### Crystals of space group P4mm that contain oxygen: mean nearest-neighbour distance and maximum zone-centre phonon frequency without LO shift

For 12 crystals of space group P4mm that contain oxygen, the mean nearest-neighbour distance and maximum zone-centre phonon frequency without LO shift given below were calculated with SevenNet-l3i5, using SevenNet.

| crystal | mean nearest-neighbour distance (Å) | max. phonon at Γ, no LO shift (cm⁻¹) |
|---|---|---|
| TiPbSeO2 | 2.184 | 419.33 |
| BaTaNO2 | 2.157 | 663.93 |
| HfNbPb2O6 | 2.165 | 671.94 |
| SrTaNO2 | 2.119 | 697.51 |
| Sr2HfTiO6 | 2.103 | 752.91 |
| CaTaNO2 | 2.053 | 759.88 |
| MgTiO3 | 1.891 | 821.76 |
| BaCaTi2O6 | 2.051 | 823.22 |
| Mg2TiSnO6 | 1.936 | 828.91 |
| SrTi2SnO6 | 1.992 | 837.76 |
| TaNb2PO10 | 1.796 | 1034.70 |
| CrMoO6 | 1.732 | 1080.39 |

CrMoO6 has the highest maximum zone-centre phonon frequency without LO shift in the table, 1080.39 cm⁻¹. The lowest value, 419.33 cm⁻¹, belongs to TiPbSeO2. Crystals with a larger mean nearest-neighbour distance generally have a lower maximum zone-centre phonon frequency without LO shift. Although SrTi2SnO6 has a larger mean nearest-neighbour distance than MgTiO3 (1.992 Å and 1.891 Å), its maximum zone-centre phonon frequency without LO shift of 837.76 cm⁻¹ is higher than the 821.76 cm⁻¹ of MgTiO3.

Whether each of these crystals can be prepared is not determined by such calculations. Some are known only as theoretical structures.